### Computed density and formation energy for a set of crystals of three elements

Below are 8 crystals of three elements. For each one, VASP calculations at the PBE level give the density and formation energy shown.

| crystal | structure | density (g/cm³) | formation energy (eV/atom) |
|---|---|---|---|
| Ti4MoN5 | R-3m | 6.1 | −1.4228 |
| Hf2InC | P6_3/mmc | 11.3 | −0.7505 |
| ScNbTe2 | P-3m1 | 7.1 | −0.6089 |
| TiNi2Ge | Pmmn | 7.7 | −0.5114 |
| Al2Ga2Ni7 | P-6m2 | 7.3 | −0.3714 |
| In4As3P | P3m1 | 5.1 | −0.2233 |
| In2SbAs | Pmm2 | 5.4 | −0.1619 |
| Si4Ge5Sn | Imm2 | 4.2 | 0.0479 |

The formation energy ranges from −1.4228 eV/atom for Ti4MoN5 up to 0.0479 eV/atom for Si4Ge5Sn. Sort the table by density, and the formation energy mostly decreases along it. Compare TiNi2Ge and Ti4MoN5: the density is 7.7 g/cm³ for TiNi2Ge and 6.1 g/cm³ for Ti4MoN5, while the formation energy is −0.5114 eV/atom and −1.4228 eV/atom. So TiNi2Ge has the higher density but a higher formation energy.